We computed the minimum direct gaps of 11 crystals of four elements with WC in GPAW. The values are listed below. The geometries entering these calculations come from a prior relaxation with PBE. No calculation is needed for the mean atomic mass, which follows from the formula.

| crystal | structure | mean atomic mass (u) | minimum direct gap (eV) |
|---|---|---|---|
| Al2InSbAs2 | Imm2 | 73.40 | 0.23 |
| Ca4BiPO | I4mm | 59.47 | 1.21 |
| KLiNb2O6 | R3 | 32.78 | 3.99 |
| CuAgHgI4 | P222 | 125.66 | 0.59 |
| HfSi2SnO8 | Pmmm | 40.11 | 1.67 |
| Ti2SnPb3O9 | Cm | 65.34 | 2.12 |
| ZrTiPb2O6 | P4/mmm | 64.95 | 1.65 |
| KSbP2O8 | R-3 | 29.23 | 2.92 |
| TiSi2SnO8 | Pmmm | 29.23 | 1.31 |
| ZnCdPb6Se8 | P2/m | 128.30 | 0.35 |
| LuAlSi2O7 | C2/m | 33.65 | 4.78 |

- Looking down the table, one sees that the minimum direct gap mostly runs opposite to the mean atomic mass: crystals with a higher mean atomic mass usually have a smaller minimum direct gap.
- A comparison of Ti2SnPb3O9 with TiSi2SnO8 runs against this tendency: Ti2SnPb3O9 has a higher mean atomic mass (65.34 u against 29.23 u), and yet its minimum direct gap, 2.12 eV, is larger than the 1.31 eV of TiSi2SnO8.
- At the two ends of the range in minimum direct gap are LuAlSi2O7, with 4.78 eV, and Al2InSbAs2, with 0.23 eV.